The following values of change in volume per atom and distance to the site's neighbours were computed for 13 point defects in crystals that contain molybdenum. All calculations were performed with SevenNet-l3i5 in SevenNet 0.13.0.

| crystal | crystal structure | defect | change in volume (%) | mean distance to neighbours (Å) |
|---|---|---|---|---|
| MoC | WC type | 12.5% Mn | -2.10 | 2.1483 |
| WMoSi4 | C2/m | 25% Fe | -1.58 | 2.5792 |
| TaMoC2 | P-6m2 | Mn-doped, cell of 36 atoms | -1.54 | 2.1842 |
| MoN | P6_3mc | Cr-doped, cell of 32 atoms | -1.17 | 2.1252 |
| ReMoTe2S2 | Imm2 | 12.5% As | -0.95 | 2.7152 |
| Ba2MnMoO6 | Fm-3m | 12.5% Rb | -0.76 | 2.9889 |
| WMoN2 | P3m1 | 11.1% Mn | -0.65 | 1.9251 |
| IrMo3 | Pm-3n | Ru-doped, cell of 32 atoms | 0.35 | 2.8291 |
| W3MoO12 | Amm2 | F-doped, cell of 32 atoms | 0.77 | 2.0541 |
| Hf2TiMoSi4 | Pm | Al-doped, cell of 32 atoms | 0.80 | 2.6740 |
| Li2ZrMoO6 | R3 | Mg-doped, cell of 40 atoms | 0.80 | 2.0250 |
| Ta2WMoN4 | P-6m2 | Pb-doped, cell of 32 atoms | 1.63 | 2.4476 |
| WMoB4 | R3m | S-doped, cell of 24 atoms | 2.72 | 1.9814 |

For the crystals listed here, the change in volume per atom cannot be predicted from the distance to the site's neighbours in any clear way.